### Computed gap between filled and empty levels, distance to the site's neighbours and change in volume per atom across point defects in crystals that contain calcium

The table below lists the gap between filled and empty levels, distance to the site's neighbours and change in volume per atom of 6 point defects in crystals that contain calcium, calculated with r2SCAN in the unnamed plane-wave code.

```
crystal     crystal structure                                                             defect  gap between filled and empty levels (eV)  mean distance to neighbours (Å)  change in volume (%)
CaSb2O6                 P-31m                                                            4.17% N                                       2.2                            2.067                   0.6
CsCaH3                   R-3m  Na-doped, −1% biaxial strain in the (111) plane, cell of 35 atoms                                       0.0                            2.311                   0.4
Ca2SiO4                I4/mmm                                                              5% Se                                       4.5                            2.312                   8.5
Ca2Mg4AsN3                 Cm                                         Zn-doped, cell of 30 atoms                                       0.9                            2.452                   1.2
SrCaZn4P4                C2/m                                         Ag-doped, cell of 30 atoms                                       0.0                            2.542                   0.6
CaF2                 fluorite                                                           6.25% Ba                                       7.9                            2.568                   2.9
```

By and large, change in volume per atom increases along with gap between filled and empty levels across these crystals. Against the tendency, CaSb2O6 with 4.17% N shows a larger gap between filled and empty levels than Zn-doped Ca2Mg4AsN3 (2.2 eV vs. 0.9 eV), while its change in volume per atom is smaller (0.6 % vs. 1.2 %).